For 10 crystals that contain antimony, the elastic constant C44, Poisson's ratio, maximum zone-centre phonon frequency without LO shift and longitudinal speed of sound below were computed with PET-OMAD-S using UPET 0.3.1.

```
crystal                C44 (GPa)  Poisson's ratio  max. phonon at Γ, no LO shift (cm⁻¹)  longitudinal speed of sound (km/s)
Al2SbAs (P3m1)              25.7             0.28                                343.93                               4.893
Ga3SbP2 (P3m1)              32.8             0.27                                352.69                               4.861
TaRuSb (half-Heusler)       58.8             0.36                                217.15                               4.797
InNiSb (half-Heusler)       21.6             0.36                                159.40                               3.935
In3SbS3 (R3c)               16.7             0.30                                302.10                               3.643
ZnInSbTe (R3m)              20.2             0.28                                188.35                               3.589
Cu2BiSb (P-6m2)             36.4             0.33                                210.71                               3.573
AlTlSb2 (P-4m2)             25.8             0.31                                291.96                               3.399
NaAg4Sb2 (R-3m)              9.6             0.36                                154.60                               2.849
CdSnBiSb (R3m)               5.6             0.38                                175.46                               2.751
```

The maximum zone-centre phonon frequency without LO shift is highest for Ga3SbP2, at 352.69 cm⁻¹, and lowest for NaAg4Sb2, at 154.60 cm⁻¹. Where the maximum zone-centre phonon frequency without LO shift is higher, the Poisson's ratio tends to be lower. AlTlSb2 goes against this: its maximum zone-centre phonon frequency without LO shift is higher than that of ZnInSbTe (291.96 cm⁻¹ against 188.35 cm⁻¹), yet its Poisson's ratio is higher (0.31 against 0.28).